### Data on crystals of space group P4/mmm: minimum optical phonon frequency, elastic constant C12, elastic constant C44 and volume per atom

The table below lists the minimum optical phonon frequency, elastic constant C12, elastic constant C44 and volume per atom of 10 crystals of space group P4/mmm, calculated with PET-OMat-S in UPET.

```
crystal     min. optical phonon at Γ (cm⁻¹)  C12 (GPa)  C44 (GPa)  volume per atom (Å³)
Al6CoAg4Pt                               19       98.3      17.60                 15.54
AlPbAsSe                               -112       50.0      18.91                 24.53
MgCuPBr                                  51       89.6      30.00                 18.74
La2NiSiO6                              -171       98.8      76.75                 11.27
KGdCr2O6                                -55      150.7      91.08                 11.40
Sr2VAlO6                               -264      109.0     120.80                 11.43
Al2CoRu                                 175      118.2     120.91                 12.66
Fe4Co5Ni                                 91      171.1     122.73                 11.35
Co2Ni9Pt                                 93      157.0     126.04                 11.25
ScTiN2                                  271      133.0     160.80                 10.53
```

The elastic constant C44 ranges from 17.60 GPa for Al6CoAg4Pt to 160.80 GPa for ScTiN2. There is a tendency for the elastic constant C12 to be higher where the elastic constant C44 is higher. For Al2CoRu and KGdCr2O6, the tendency is reversed. Although Al2CoRu has the higher elastic constant C44 (120.91 GPa against 91.08 GPa), its elastic constant C12 of 118.2 GPa is lower than that of KGdCr2O6, 150.7 GPa. Although the elastic constant C44 of Sr2VAlO6 (120.80 GPa) is close to that of Fe4Co5Ni (122.73 GPa), their elastic constant C12 differs clearly, at 109.0 GPa and 171.1 GPa. Frequencies printed as negative are imaginary. They indicate that the structure is not stable in the form listed here. Calculations of this kind do not show whether all of these crystals can be made. Some of them exist only on paper.